A table of net spin moments per atom for crystals that contain oxygen

For this table we took 7 crystals that contain oxygen and ran LDA calculations in SIESTA to get their net spin moments per atom. The mean atomic mass was simply worked out from each formula and was not part of the calculated results.

```
crystal       structure  net moment per atom (μB)  mean atomic mass (u)
VO2            I4_1/amd                     0.313                 27.65
MnHO2            P2_1/c                     0.500                 21.99
Sr2NbRuO6          I4/m                     0.000                 46.52
CaCrO2           P4/mmm                     0.442                 31.02
Nb3VO8             Immm                     0.181                 38.14
Sr4Cr2WMoO12     I4/mmm                     0.206                 46.31
ReSnO5             Amm2                     0.001                 54.99
```

We saw mean atomic mass run against net spin moment per atom in the main, so that a larger net spin moment per atom usually went with a lower mean atomic mass. Take CaCrO2 and VO2. CaCrO2 had a larger net spin moment per atom (0.442 μB vs. 0.313 μB) but a higher mean atomic mass (31.02 u vs. 27.65 u), which went against the trend. The largest net spin moment per atom in the table belonged to MnHO2 (0.500 μB), and the smallest net spin moment per atom belonged to Sr2NbRuO6 (0.000 μB).